## Computed effective hole mass and effective electron mass for crystals of space group R3m

For this table we took 13 crystals of space group R3m and ran GLLB-SC calculations in GPAW 26.7.0 to get their effective hole mass and effective electron mass. The geometries came from an earlier relaxation with PBE+D3(BJ). The mean atomic mass was simply worked out from each formula and was not part of the calculated results.

```
crystal,mean atomic mass (u),hole mass (mₑ),electron mass (mₑ)
ScBiTeSe2,107.90,0.72,0.9
YInSe2S,78.75,0.70,0.6
MoSeS,68.99,0.75,0.6
WS2,82.65,0.63,0.5
CaMgPBr,43.82,0.63,0.5
CaMgPI,55.56,0.63,0.5
Sb2TeSeS,96.43,0.79,0.3
ZnSiN2,30.37,0.52,0.3
Zn2PI,72.16,0.26,0.2
Bi2Te2S,141.04,0.17,0.2
BiSbTeSe2,123.26,0.15,0.1
Bi2Te2Se,150.43,0.12,0.1
As2Te2S,87.42,0.05,0.1
```

For effective hole mass, the range ran from 0.05 mₑ for As2Te2S up to 0.79 mₑ for Sb2TeSeS. We saw effective electron mass follow effective hole mass in the main, so that a larger effective hole mass usually went with a larger effective electron mass. Sb2TeSeS and YInSe2S were among the cases that broke the trend. With 0.79 mₑ, Sb2TeSeS had an effective hole mass that was larger than the 0.70 mₑ of YInSe2S, and still its effective electron mass of 0.3 mₑ was smaller than the 0.6 mₑ of YInSe2S.